Table of change in volume per atom and distance to the site's neighbours: point defects in crystals that contain palladium

Listed below are 10 point defects in crystals that contain palladium together with their change in volume per atom and distance to the site's neighbours. The values come from EAM calculations performed in LAMMPS 22 Jul 2025.

| crystal | crystal structure | defect | change in volume (%) | mean distance to neighbours (Å) |
|---|---|---|---|---|
| NiPd | R-3m | Co-doped, cell of 32 atoms | 0.000 | 2.65 |
| Pd | fcc | 6.25% Ta | 1.790 | 2.77 |
| Ni5Pd3 | Pm | 8.33% Co | −1.141 | 2.62 |
| AuPd | R-3m | Pt-doped, −0.5% biaxial strain in the (0001) plane, cell of 32 atoms | −0.263 | 2.79 |
| Co3Pd | P-6m2 | 11.1% Pt | −0.325 | 2.61 |
| Ni2Pd | Immm | 10% Pt | 1.194 | 2.63 |
| Pd2Pt | P-3m1 | 25% Pb | 7.750 | 2.86 |
| Ni4PdPt2 | R3m | 6.25% Al | 1.345 | 2.65 |
| Fe3NiPdPt | Amm2 | Co-doped, cell of 36 atoms | −0.112 | 2.60 |
| Ni5Pd2Pt | P4/mmm | 25% Fe | −2.360 | 2.54 |

Crystals with a larger distance to the site's neighbours tend to have a larger change in volume per atom as well, although the trend is not without exceptions. The trend does not hold for Pt-doped AuPd and Ni2Pd with 10% Pt. Although the distance to the site's neighbours of Pt-doped AuPd is larger (2.79 Å compared with 2.63 Å), its change in volume per atom of −0.263 % is smaller than the 1.194 % of Ni2Pd with 10% Pt.

The 6 crystals that contain nickel have a mean change in volume per atom of −0.179 %, compared with 2.238 % for the others. The largest change in volume per atom in the table belongs to Pd2Pt with 25% Pb (7.750 %), and the smallest to Ni5Pd2Pt with 25% Fe (−2.360 %).